### Maximum atomic spin moment and maximum gap near the Fermi level of point defects in crystals that contain oxygen

The maximum atomic spin moment and maximum gap near the Fermi level of 15 point defects in crystals that contain oxygen in this table come from DD-RSH-CAM calculations in the unnamed plane-wave code. The crystal structures were relaxed beforehand with r2SCAN.

| crystal | crystal structure | defect | max. spin moment of an atom (μB) | max. gap near the Fermi level (eV) |
|---|---|---|---|---|
| HfNb3O6 | R-3 | Ta-doped, cell of 40 atoms | 0.07 | 1.268 |
| Zn2GaNO2 | Cmc2_1 | Pb-doped, cell of 36 atoms | 0.23 | 1.327 |
| PbTiO3 | P4mm | Mn-doped, cell of 40 atoms | 2.98 | 2.381 |
| TiO2 | I4_1/amd | La-doped, cell of 30 atoms | 0.30 | 2.570 |
| Cd2SnO4 | Pbam | Ag-doped, cell of 28 atoms | 0.54 | 3.161 |
| LuVO4 | I4_1/a | close pair of Se dopants, cell of 24 atoms | 0.83 | 3.259 |
| ZrO2 | P2_1/c | Cd-doped, cell of 24 atoms | 0.77 | 3.314 |
| GeNi2O4 | spinel | Li-doped, cell of 28 atoms | 1.83 | 3.419 |
| KNbO3 | Amm2 | Ru-doped, cell of 40 atoms | 1.80 | 3.494 |
| ZrSiO4 | I4_1/amd | Sb-doped, cell of 36 atoms | 0.15 | 3.564 |
| Sr4SnO6 | R-3c | Sr vacancy (6-fold site), cell of 43 atoms | 0.34 | 4.249 |
| Sr2NbAlO6 | Fm-3m | Zn-doped, cell of 40 atoms | 0.17 | 4.262 |
| Ba3Nb2O8 | R-3m | Hf-doped, cell of 26 atoms | 0.39 | 4.469 |
| LaNbO4 | I4_1/a | Ge-doped, cell of 48 atoms | 0.25 | 5.320 |
| Na3InP2O8 | C2/m | Na vacancy (6-fold site), cell of 41 atoms | 0.31 | 6.167 |

Of all crystals here, Mn-doped PbTiO3 has the largest maximum atomic spin moment and Ta-doped HfNb3O6 the smallest. The maximum atomic spin moment does not follow the maximum gap near the Fermi level in any clear way here.